# Calculated band gaps of crystals of space group P-3m1

Calculations with rSCAN in GPAW 26.7.0 provide the band gaps of 6 crystals of space group P-3m1, which are set out in the table below. The calculations start from crystal structures that had already been relaxed with r2SCAN+D3(BJ). Unlike the other columns, the mean atomic mass is not calculated but simply follows from the formula of each crystal.

<table>
<tr><th>crystal</th><th>mean atomic mass (u)</th><th>band gap (eV)</th></tr>
<tr><td>HfSnSe2S2</td><td>86.5</td><td>0.480</td></tr>
<tr><td>Ga2SeS</td><td>62.6</td><td>1.719</td></tr>
<tr><td>HfTiS4</td><td>59.1</td><td>0.533</td></tr>
<tr><td>Al2SeS</td><td>41.2</td><td>1.564</td></tr>
<tr><td>In2SeS</td><td>85.2</td><td>1.011</td></tr>
<tr><td>ZrHfTe2Se2</td><td>113.8</td><td>0.000</td></tr>
</table>

Within this set, Ga2SeS has the largest band gap, at 1.719 eV, whereas ZrHfTe2Se2 has the smallest band gap, at 0.000 eV. On the whole, crystals with a higher mean atomic mass tend to have a smaller band gap, although the tendency is not without exceptions. An exception can be seen in Ga2SeS compared with HfTiS4, since Ga2SeS has a higher mean atomic mass (62.6 u as opposed to 59.1 u) but a larger band gap (1.719 eV as opposed to 0.533 eV). No uniform trend in the band gap is found along Al2SeS 1.564 eV, Ga2SeS 1.719 eV, In2SeS 1.011 eV, even though only one element is exchanged for the next one down its group. The 3 crystals that contain hafnium have a mean band gap of 0.338 eV, while the remaining ones have a mean of 1.431 eV.